A computational survey of electron affinity and minimum direct gap in films that contain arsenic

The electron affinity and minimum direct gap of 14 films that contain arsenic were determined by PBE+D3 calculations in SIESTA and are presented below. The crystal structures were relaxed beforehand with PBEsol.

| crystal | crystal structure | film | electron affinity (eV) | minimum direct gap (eV) |
|---|---|---|---|---|
| Ga5AsP4(11-20) | R3m | 3.9 Å | 3.6 | 2.09 |
| GaIn2As3(11-20) | P3m1 | 4.2 Å | 3.4 | 1.90 |
| Al3Ga2SbAs4(11-20) | R3m | 4.1 Å | 3.5 | 1.88 |
| GaAlAs2(11-20) | P3m1 | 10.0 Å | 3.8 | 1.61 |
| Al2Ga3As5(010) | Cm | 8.1 Å | 3.9 | 1.36 |
| AlAs(110) | zinc blende | 10.0 Å | 4.5 | 1.26 |
| AlIn2SbAs2(010) | Imm2 | 4.3 Å | 3.5 | 1.11 |
| GaBSbAs(11-20) | R3m | 7.7 Å | 4.2 | 0.99 |
| GaIn2As2P(010) | Imm2 | 6.2 Å | 4.6 | 0.82 |
| In5SbAs4(100) | I-4m2 | 6.6 Å | 4.4 | 0.79 |
| Al2In3As5(100) | Imm2 | 6.3 Å | 4.6 | 0.70 |
| Al3Ga2As3P2(100) | Imm2 | 5.9 Å | 4.9 | 0.55 |
| AlGa2AsP2(11-20) | P3m1 | 5.9 Å | 4.9 | 0.53 |
| Al3AsP2(11-20) | P3m1 | 5.9 Å | 5.0 | 0.39 |

The data indicate an inverse tendency: where the minimum direct gap is larger, the electron affinity is mostly smaller. One departure from the trend concerns GaAlAs2(11-20) and AlIn2SbAs2(010): the minimum direct gap of GaAlAs2(11-20) is larger (1.61 eV versus 1.11 eV), yet its electron affinity (3.8 eV) is larger than that of AlIn2SbAs2(010) (3.5 eV). Likewise, AlAs(110) does not follow the trend when compared with GaBSbAs(11-20): its minimum direct gap is larger (1.26 eV against 0.99 eV), whereas its electron affinity, at 4.5 eV, is larger than the 4.2 eV of GaBSbAs(11-20). Of all entries, Al3AsP2(11-20) shows the largest electron affinity, 5.0 eV, whereas the electron affinity of GaIn2As3(11-20), 3.4 eV, is the smallest. Separating the 5 crystals that contain phosphorus from the rest gives mean electron affinity values of 4.6 eV and 4.0 eV, respectively.